# Table of electron mean free path at 300 K, c-axis Drude plasma energy and electron–phonon coupling constant for crystals that contain barium

Here we collect the electron mean free path at 300 K, c-axis Drude plasma energy and electron–phonon coupling constant of 8 crystals that contain barium. The values come from calculations with PBEsol, run in the unnamed plane-wave code.

```
crystal,electron mean free path at 300 K (nm),c-axis Drude plasma energy (eV),electron–phonon coupling λ
BaMgIn3 (I-4m2),9,2.90,0.4
BaIn2AuGe (I4mm),9,2.93,0.4
BaMgAl3 (I-4m2),11,2.94,0.3
BaAu2 (P6/mmm),12,3.26,0.3
BaMgGa3 (I-4m2),7,3.34,0.4
BaSi2 (CdI2 type),8,3.43,0.4
BaRh2As2 (I4/mmm),4,4.25,0.5
BaAu5 (P6/mmm),7,6.95,0.5
```

There is an inverse trend between the electron mean free path at 300 K and the c-axis Drude plasma energy. Crystals with a longer electron mean free path at 300 K mostly show a lower c-axis Drude plasma energy. BaAu2 and BaMgIn3 break the pattern. The electron mean free path at 300 K is 12 nm for BaAu2 and 9 nm for BaMgIn3. The c-axis Drude plasma energy is 3.26 eV for BaAu2 and 2.90 eV for BaMgIn3, so that of BaAu2 is higher. The c-axis Drude plasma energy ranges from 2.90 eV for BaMgIn3 to 6.95 eV for BaAu5. The series BaMgAl3 2.94 eV, BaMgGa3 3.34 eV, BaMgIn3 2.90 eV changes one element down a group. Its c-axis Drude plasma energy follows no single direction.